**Results for crystals that contain tantalum: elastic constant C33 and Poisson's ratio**

Here we collect elastic constant C33 and Poisson's ratio of 9 crystals that contain tantalum, each value calculated with PET-OMAD-S using UPET 0.3.1.

```
crystal    structure  C33 (GPa)  Poisson's ratio
TaVN2            P-6     640.13           0.2589
TaVN          P4/nmm     452.62           0.2598
TaNbIr6        P-6m2     641.77           0.2755
TaNbC2        P4/nmm     603.69           0.2828
Ta3SiC2     P6_3/mmc     329.17           0.3005
HfTaNb2C2       P3m1     329.87           0.3254
Ta2Nb3P5        R-3m     241.77           0.3285
TaW3            R-3m     394.22           0.3335
TiTa2N        P4/nmm     311.37           0.3450
```

For the Poisson's ratio, TiTa2N leads the table with 0.3450, and TaVN2 comes last with 0.2589. The table shows the Poisson's ratio mostly running against the elastic constant C33: higher elastic constant C33, lower Poisson's ratio. Compare TaW3 with Ta3SiC2: the elastic constant C33 of TaW3 is higher (394.22 GPa against 329.17 GPa), and still its Poisson's ratio is higher, at 0.3335 against 0.3005.